This table holds calculated degree of spin polarisation near the Fermi level and net spin moment per atom for 13 crystals of space group C2/m. The calculations were done in VASP at the PBEsol level. One column, the mean atomic mass, comes from the formula rather than from the calculations.

| crystal | degree of spin polarisation (%) | mean atomic mass (u) | net moment per atom (μB) |
|---|---|---|---|
| Zr2HfCrN4 | 38.95 | 59 | 0.1 |
| Mg2MnB6 | 1.78 | 19 | 0.3 |
| V2FeO6 | 99.98 | 28 | 0.4 |
| CaZrMn4Si4 | 8.61 | 46 | 0.7 |
| SrEuGa8 | 40.18 | 80 | 0.7 |
| CoPt2Rh | 13.73 | 138 | 0.7 |
| CoPd2Rh | 32.20 | 94 | 0.9 |
| Zn4Fe3 | 34.12 | 61 | 0.9 |
| CoNi2Rh | 46.20 | 70 | 0.9 |
| CoNi2 | 73.94 | 59 | 1.0 |
| Mn3As2 | 13.20 | 63 | 1.1 |
| MnCoNi2 | 3.20 | 58 | 1.3 |
| FeCo4 | 64.54 | 58 | 1.8 |

Sorting the crystals by degree of spin polarisation near the Fermi level does not bring the mean atomic mass into any recognisable order. Of the crystals in the table, V2FeO6 has the highest degree of spin polarisation near the Fermi level (99.98 %) and Mg2MnB6 the lowest (1.78 %).